The table below lists the calculated maximum shift of a host atom, defect formation energy and outward shift of the neighbours of 17 nickel vacancies. All values were obtained with MACE-MPA-0 in MACE.

\begin{tabular}{lrrrrr}
\hline
crystal & crystal structure & defect & max. shift of a host atom (Å) & defect formation energy (eV) & mean outward shift of neighbours (Å) \\
\hline
InNi6As & P4/mmm & Ni vacancy (next to 4 As and 8 Ni), cell of 31 atoms & 0.06 & 0.4 & 0.0 \\
SrNi2Ge & P6\_3/mmc & Ni vacancy, cell of 31 atoms & 0.15 & 0.5 & 0.0 \\
NiCuPt & half-Heusler & Ni vacancy, cell of 23 atoms & 0.16 & 0.6 & -0.2 \\
Ti6Ga16Ni7 & Fm-3m & Ni vacancy (site 1 of 2), cell of 28 atoms & 0.09 & 0.8 & -0.1 \\
Fe2Co2NiPt & P4mm & Ni vacancy, cell of 23 atoms & 0.08 & 1.0 & 0.0 \\
Al4NiPt3 & R3 & Ni vacancy, −0.5\% biaxial strain in the (0001) plane, cell of 31 atoms & 0.04 & 1.1 & 0.0 \\
AlNi & CsCl type & Ni vacancy, cell of 31 atoms & 0.05 & 1.1 & -0.1 \\
NiCu7 & Fm-3m & Ni vacancy, cell of 31 atoms & 0.01 & 1.2 & 0.0 \\
V2CoNiSi2 & R3m & Ni vacancy, cell of 23 atoms & 0.32 & 1.3 & -0.1 \\
NiCu & R-3m & Ni vacancy, cell of 31 atoms & 0.04 & 1.4 & 0.0 \\
NiPtSi2 & Pm & Ni vacancy (site 2 of 3), cell of 23 atoms & 0.10 & 1.5 & 0.0 \\
Ni5Pt3Si8 & Pm & Ni vacancy (site 4 of 5), cell of 31 atoms & 0.25 & 1.8 & -0.1 \\
CoNi3Si8 & Pmmm & Ni vacancy (site 2 of 2), cell of 23 atoms & 0.18 & 2.1 & -0.1 \\
CoNi2RuSi8 & P4/mmm & Ni vacancy, cell of 23 atoms & 0.15 & 2.2 & -0.1 \\
CoNiPtSi6 & P3m1 & Ni vacancy, cell of 35 atoms & 0.28 & 2.4 & -0.1 \\
NiP3 & Im-3 & Ni vacancy, cell of 31 atoms & 0.05 & 2.6 & 0.0 \\
CoNiSi4 & R-3m & Ni vacancy, cell of 23 atoms & 0.10 & 2.7 & -0.1 \\
\hline
\end{tabular}

- The largest maximum shift of a host atom in the table belongs to the Ni vacancy in V2CoNiSi2, at 0.32 Å, and the smallest to the Ni vacancy in NiCu7, at 0.01 Å.
- The maximum shift of a host atom and the outward shift of the neighbours tend to move in opposite directions: a larger maximum shift of a host atom usually comes with a smaller outward shift of the neighbours.
- Not every pair follows the rule. For the Ni vacancy in SrNi2Ge the maximum shift of a host atom is 0.15 Å and for the Ni vacancy in AlNi it is 0.05 Å, yet the outward shift of the neighbours of the Ni vacancy in SrNi2Ge (0.0 Å) is larger than that of the Ni vacancy in AlNi (-0.1 Å).
- The comparison of the Ni vacancy in V2CoNiSi2 with the Ni vacancy in NiCuPt also runs against the tendency. Although the maximum shift of a host atom of the Ni vacancy in V2CoNiSi2 is larger (0.32 Å against 0.16 Å), its outward shift of the neighbours of -0.1 Å is larger than the -0.2 Å found for the Ni vacancy in NiCuPt.
- The mean maximum shift of a host atom is 0.07 Å for the crystals outside the group of 7 that contain silicon, and 0.20 Å within that group.

Defect energies here refer to neutral defects and to exchange of atoms with the pure elements.